### Tabulated volume per atom and net spin moment per atom for crystals of four elements

Here we turn to 9 crystals of four elements. Their volume per atom and net spin moment per atom, as listed in the table, come from calculations with PBE+U performed in VASP. Unlike the other columns, the mean atomic mass requires no calculation, since it is fixed by the formula.

| crystal | volume per atom (Å³) | net moment per atom (μB) | mean atomic mass (u) |
|---|---|---|---|
| NaFe2PbF9 (C2/c) | 13.9 | 0.000 | 39.45 |
| BaCrSi2O7 (Cmcm) | 13.6 | 0.182 | 32.50 |
| YFe3B4O12 (R32) | 10.2 | 0.250 | 24.58 |
| V2MnFeO6 (R3) | 10.8 | 1.300 | 30.87 |
| Ca2V2CrO9 (P2_1) | 13.3 | 0.143 | 27.00 |
| CsSr2V3O10 (P4/mmm) | 13.7 | 0.000 | 38.81 |
| NaYVO4 (Pbcm) | 12.6 | 0.000 | 32.40 |
| NiSn3O2F10 (C2/m) | 13.6 | 0.125 | 39.80 |
| Cs5KFe2O5 (Cm) | 26.2 | 0.000 | 68.87 |

The table shows a general tendency for the volume per atom to decrease with increasing net spin moment per atom, even if individual crystals depart from it. Counter to this trend, the net spin moment per atom of BaCrSi2O7 (0.182 μB) is larger than that of NaYVO4 (0.000 μB), and yet the volume per atom of BaCrSi2O7 (13.6 Å³) is larger than that of NaYVO4 (12.6 Å³).